### Calculated change in volume per atom, distance to the site's neighbours and density of states near the Fermi level for point defects in crystals that contain niobium

For 12 point defects in crystals that contain niobium, the change in volume per atom, distance to the site's neighbours and density of states near the Fermi level were calculated with PBEsol in the unnamed code and collected in the table below.

```
crystal   crystal structure                                           defect  change in volume (%)  mean distance to neighbours (Å)  DOS within 0.4 eV of the Fermi level (states/eV per atom)
NbMoN2                P-6m2                        W-doped, cell of 32 atoms                 -0.40                            2.168                                                       0.42
Nb                      bcc                                         6.25% Ba                  3.55                            2.942                                                       1.29
NbW2Mo                 Pmmm                                         12.5% Ta                 -0.01                            2.751                                                       0.46
Nb2AlC             P6_3/mmc                                           25% Sn                  2.29                            3.049                                                       0.41
Nb2C              CdI2 type  11.1% N, −1% biaxial strain in the (0001) plane                 -0.24                            2.161                                                       0.46
NbCrW2N4               P3m1                                          12.5% S                  4.87                            2.400                                                       0.52
NbCr2           cubic Laves                       Sb-doped, cell of 24 atoms                  2.58                            2.594                                                       1.02
Ta3NbC4                Cmmm                       Mo-doped, cell of 32 atoms                 -0.42                            2.213                                                       0.33
NbN                 WC type                       Re-doped, cell of 36 atoms                 -0.57                            2.180                                                       0.14
Nb3Ir                 Pm-3n                                           25% Pt                  0.38                            2.877                                                       0.82
Ta4NbC4                I4/m                        S-doped, cell of 36 atoms                  2.15                            2.394                                                       0.36
TaNb2N3               P-6m2                                           3.7% O                  0.05                            2.235                                                       0.08
```

Of the crystals listed, NbCrW2N4 with 12.5% S had the largest change in volume per atom, 4.87 %, and Re-doped NbN had the smallest change in volume per atom, -0.57 %. The table showed a tendency for crystals of larger change in volume per atom to have a larger distance to the site's neighbours. An exception was NbCrW2N4 with 12.5% S: its change in volume per atom of 4.87 % was larger than the 2.29 % of Nb2AlC with 25% Sn, yet its distance to the site's neighbours, 2.400 Å, was smaller than that of Nb2AlC with 25% Sn, 3.049 Å. Another exception was found for S-doped Ta4NbC4 and NbW2Mo with 12.5% Ta. Although S-doped Ta4NbC4 had the larger change in volume per atom, at 2.15 % compared with -0.01 % for NbW2Mo with 12.5% Ta, its distance to the site's neighbours (2.394 Å) was smaller than that of NbW2Mo with 12.5% Ta (2.751 Å).